For 11 crystals of space group C2/m, the density, volume per atom and formation energy were calculated with PBEsol, using the unnamed plane-wave code, and are summarised in the table.

| crystal | density (g/cm³) | volume per atom (Å³) | formation energy (eV/atom) |
|---|---|---|---|
| V3CN2 | 6.246 | 8.545 | -0.965 |
| Nb2AlN3 | 7.200 | 9.794 | -1.189 |
| Ta2Nb3C5 | 10.590 | 10.986 | -0.660 |
| ZrTaC2 | 10.480 | 11.733 | -0.843 |
| AlInCu2O4 | 5.871 | 11.769 | -1.579 |
| Ni2AsP | 7.139 | 12.983 | -0.420 |
| Mg2CuHg3O6 | 8.560 | 13.093 | -1.163 |
| ThZr2O6 | 6.521 | 14.443 | -3.593 |
| Hf2Cu | 12.757 | 18.247 | -0.080 |
| Ca6Ge2SO | 3.034 | 23.742 | -1.353 |
| In3Sn | 7.426 | 25.891 | -0.005 |

At the ends of the range of the volume per atom stand In3Sn (25.891 Å³) and V3CN2 (8.545 Å³). The formation energy and the volume per atom do not appear to be related in any clear way here. A mean volume per atom of 10.421 Å³ is obtained for the 3 crystals that contain carbon, compared with 16.245 Å³ for the rest.